**Table of lattice parameter b, density of states near the Fermi level, lattice parameter a and density for crystals of space group C222 that contain silicon**

Lattice parameter b, density of states near the Fermi level, lattice parameter a and density of 7 crystals of space group C222 that contain silicon, from HSE06 calculations in the unnamed code.

| crystal | b (Å) | DOS within 0.2 eV of the Fermi level (states/eV per atom) | a (Å) | density (g/cm³) |
|---|---|---|---|---|
| NbV2Si6 | 7.97 | 0.34 | 4.6443 | 5.110 |
| NbMo2Si6 | 8.03 | 0.22 | 4.6698 | 6.165 |
| NbW2Si6 | 8.04 | 0.19 | 4.6750 | 8.521 |
| Ti2VSi4Ge2 | 8.20 | 0.26 | 4.6959 | 5.355 |
| Ti2MoSi4Ge2 | 8.24 | 0.23 | 4.7433 | 5.856 |
| Ti2TaSi4Ge2 | 8.29 | 0.23 | 4.7980 | 6.752 |
| Ti2NbSi4Ge2 | 8.29 | 0.24 | 4.7984 | 5.633 |

For the 4 crystals that contain germanium, the mean lattice parameter b is 8.25 Å, compared with 8.01 Å for the rest. Where lattice parameter a is larger, lattice parameter b is mostly larger as well.